For 8 crystals that contain hafnium we calculated the mean nearest-neighbour distance and maximum atomic spin moment with PBEsol in GPAW, and the table collects those values. Unlike the other values, the mean atomic mass doesn't come from a calculation. The formula fixes it.

| crystal | structure | mean atomic mass (u) | mean nearest-neighbour distance (Å) | max. spin moment of an atom (μB) |
|---|---|---|---|---|
| Hf6VSiC4 | P-6m2 | 100 | 2.36 | 1.01 |
| HfTiCu3 | P2_1/m | 83 | 2.58 | 0.22 |
| ScHfMn4 | F-43m | 74 | 2.57 | 0.50 |
| HfFe6Ge6 | P6/mmm | 73 | 2.48 | 1.31 |
| HfVCoSi2 | I-4m2 | 69 | 2.43 | 0.81 |
| HfTa2VO8 | C222 | 60 | 2.00 | 2.12 |
| Sr2HfMnO6 | P4/mmm | 50 | 2.09 | 2.65 |
| HfVO4 | I-4m2 | 49 | 1.95 | 0.97 |

For mean nearest-neighbour distance, the two ends are HfTiCu3 at 2.58 Å and HfVO4 at 1.95 Å. Now compare mean atomic mass with mean nearest-neighbour distance: crystals with a higher mean atomic mass mostly have a larger mean nearest-neighbour distance too. Not every crystal fits, though. Hf6VSiC4 has a mean atomic mass of 100 u against 74 u for ScHfMn4, but its mean nearest-neighbour distance, at 2.36 Å, is smaller than the 2.57 Å of ScHfMn4.

These calculations do not settle whether the crystals can be made. Some of them have only ever existed on paper.